Crystals of three elements: minimum direct gaps

We calculated the minimum direct gaps of 12 crystals of three elements. The method was PBEsol, and the program was ABINIT. Before these calculations, all structures had been relaxed with r2SCAN. The mean atomic mass is not a calculated result. It follows directly from the chemical formula.

\begin{tabular}{lrr}
\hline
crystal & minimum direct gap (eV) & mean atomic mass (u) \\
\hline
Pb3TeSe2 (P-3m1) & 0.445 & 151.19 \\
ZrHf3O8 (P-42m) & 4.467 & 62.89 \\
BaSnO3 (cubic perovskite) & 1.216 & 60.81 \\
ZrHf2O6 (P-3m1) & 3.619 & 60.47 \\
Hf3TiO8 (P2/m) & 2.382 & 59.28 \\
NbAgN2 (R-3m) & 1.055 & 57.20 \\
RbNbN2 (R-3m) & 1.254 & 51.60 \\
Y3NbO7 (Cmmm) & 2.805 & 42.87 \\
NaNbN2 (R-3m) & 1.301 & 35.98 \\
LiNbN2 (R-3m) & 1.353 & 31.96 \\
Si2SnO6 (C2) & 3.546 & 30.10 \\
CaTiO3 (I4/mcm) & 2.301 & 27.19 \\
\hline
\end{tabular}

Of all crystals listed, ZrHf3O8 has the largest minimum direct gap (4.467 eV). Pb3TeSe2 has the smallest minimum direct gap (0.445 eV). Knowing the mean atomic mass of a crystal in this table does not help predict its minimum direct gap. In mean atomic mass, BaSnO3 and ZrHf2O6 are almost the same, with 60.81 u and 60.47 u. In minimum direct gap, they differ markedly, with 1.216 eV and 3.619 eV.